**Table of maximum shift of a host atom and defect formation energy for point defects in crystals that contain niobium**

Using GPAW and r2SCAN, we calculated the maximum shift of a host atom and defect formation energy of 7 point defects in crystals that contain niobium, and the table that follows lists them for each crystal.

| crystal | crystal structure | defect | max. shift of a host atom (Å) | defect formation energy (eV) |
|---|---|---|---|---|
| NbH2 | fluorite | H vacancy, cell of 47 atoms | 0.0 | -0.1 |
| Nb2AsC | P6_3/mmc | As vacancy, cell of 31 atoms | 0.0 | 2.5 |
| Nb3Al | Pm-3n | Nb-on-Al antisite, cell of 32 atoms | 0.0 | 0.7 |
| TaNbP2 | Cm | Ta interstitial, cell of 25 atoms | 1.5 | 6.7 |
| NbC | rock salt | Nb vacancy, cell of 31 atoms | 0.1 | 4.7 |
| Nb2AsP | Cm | P vacancy (site 2 of 2), cell of 23 atoms | 0.1 | 4.7 |
| NbGe3 | Pm-3n | Nb vacancy, cell of 31 atoms | 0.1 | 0.8 |

Crystals with a higher defect formation energy tend to have a larger maximum shift of a host atom as well. You can see an exception in the As vacancy in Nb2AsC and the Nb vacancy in NbGe3: the As vacancy in Nb2AsC has the higher defect formation energy of the two, 2.5 eV compared with 0.8 eV, and still its maximum shift of a host atom (0.0 Å) is smaller than that of the Nb vacancy in NbGe3 (0.1 Å). Of all the crystals here, the Ta interstitial in TaNbP2 has the highest defect formation energy (6.7 eV), while the H vacancy in NbH2 has the lowest (-0.1 eV). The defects are taken to be neutral, with energies given for atoms exchanged with the pure elements.